For 9 crystals of space group I-42m, we calculate the band gaps with PBEsol+D3(BJ), running the calculations in GPAW 26.7.0, and collect the results in the table below. A prior relaxation with r2SCAN fixes the crystal structures used here. One column, the mean atomic mass, stands apart: the formula determines it, not the calculations.

```json
[
  {"crystal": "LaAl2BiO6", "band gap (eV)": 2.485, "mean atomic mass (u)": 50},
  {"crystal": "Li2MgGeSe4", "band gap (eV)": 1.656, "mean atomic mass (u)": 53},
  {"crystal": "Na2SrPbS4", "band gap (eV)": 1.622, "mean atomic mass (u)": 59},
  {"crystal": "Zn2GaAgSe4", "band gap (eV)": 0.661, "mean atomic mass (u)": 78},
  {"crystal": "CdCu2SiTe4", "band gap (eV)": 0.339, "mean atomic mass (u)": 97},
  {"crystal": "ZnCu2GeTe4", "band gap (eV)": 0.000, "mean atomic mass (u)": 97},
  {"crystal": "CdCu2SnSe4", "band gap (eV)": 0.000, "mean atomic mass (u)": 84},
  {"crystal": "Cu2HgGeS4", "band gap (eV)": 0.000, "mean atomic mass (u)": 66},
  {"crystal": "MgAu2GeSe4", "band gap (eV)": 0.000, "mean atomic mass (u)": 101}
]
```

Among the crystals, 4 contain copper. Their mean band gap is 0.085 eV, against 1.285 eV for all the others. The table shows an opposing tendency: a higher mean atomic mass usually goes with a smaller band gap. With a mean atomic mass of 97 u, CdCu2SiTe4 outranks Cu2HgGeS4 at 66 u. Its band gap, however, comes out larger: 0.339 eV for CdCu2SiTe4 against 0.000 eV for Cu2HgGeS4.